We computed the band gap on the k-point mesh and maximum atomic spin moment of 18 crystals that contain iron at the r2SCAN level in VASP, and the table gathers the values. The crystal structures had been relaxed with PBE+U before these calculations. Zero stands for any gap under 0.1 eV. The mean atomic mass listed alongside is simply derived from each formula.

```
crystal      structure  mean atomic mass (u)  gap on the k-point mesh (eV)  max. spin moment of an atom (μB)
Be3Fe8CoO16      P-4m2                 28.17                          0.00                              4.10
Li2FeCuO3     P4_2/mnm                 25.90                          0.00                              3.49
RbK2Fe3F9     P6_3/mmc                 33.48                          0.00                              3.71
K2MgFeF6          Cmmm                 27.23                          0.00                              3.71
La4Fe3O10       I4/mmm                 51.95                          0.00                              3.97
Li3Mn4FeO8         P-1                 26.53                          0.00                              4.28
SrFeCuF6         P-31c                 35.67                          0.00                              4.01
K2Fe3O4           C2/c                 34.41                          0.10                              3.54
Fe3NiBi8O16         C2                 76.93                          0.20                              3.67
CsFePdF5          Imma                 48.77                          0.30                              3.81
Ti3FeBi5O15         Cm                 61.85                          0.31                              4.16
YMn3Fe4O12        Immm                 33.45                          0.34                              4.06
Ca4Fe8NiO17         P1                 31.26                          0.49                              4.10
Fe2B2O5            P-1                 23.70                          0.74                              3.67
RbFePO4           P2_1                 33.75                          0.93                              3.61
K2FeSi2O6       C222_1                 26.02                          1.03                              3.58
ZrFeAgO4          Pnma                 45.56                          1.59                              4.13
YFeF6           P4_2/m                 32.34                          2.80                              4.32
```

Be3Fe8CoO16 (4.10 μB) and ZrFeAgO4 (4.13 μB) match closely in maximum atomic spin moment. Their band gap on the k-point mesh, however, is 0.00 eV and 1.59 eV, respectively. Comparing the maximum atomic spin moment with the band gap on the k-point mesh, no clear trend emerges across these crystals.